# Crystals of space group I4/m: lattice parameters a

Listed here are 12 crystals of space group I4/m with their lattice parameters a, calculated with PET-OMat-S+D3(BJ) in UPET 0.3.1. Unlike the other columns, the mean atomic mass comes from the formula, not from the calculations.

| crystal | a (Å) | mean atomic mass (u) |
|---|---|---|
| NbF5 | 6.588 | 31.32 |
| PF5 | 6.410 | 20.99 |
| Tl2Te5 | 7.962 | 149.54 |
| AsF5 | 6.525 | 28.32 |
| Cs2ZnPbBr6 | 7.833 | 101.78 |
| Sr2TaGaO6 | 5.579 | 52.19 |
| BiF5 | 6.578 | 50.66 |
| In2Te5 | 8.005 | 123.95 |
| TiSnPb2O6 | 5.650 | 67.70 |
| Sr2TiSnO6 | 5.614 | 43.78 |
| Cs2ZnSnBr6 | 7.848 | 92.93 |
| Ga2Te5 | 7.903 | 111.06 |

There is a tendency for the lattice parameter a to increase with the mean atomic mass. An exception is Sr2TaGaO6. Its mean atomic mass is higher than that of AsF5 (52.19 u against 28.32 u), but its lattice parameter a is smaller: 5.579 Å against 6.525 Å.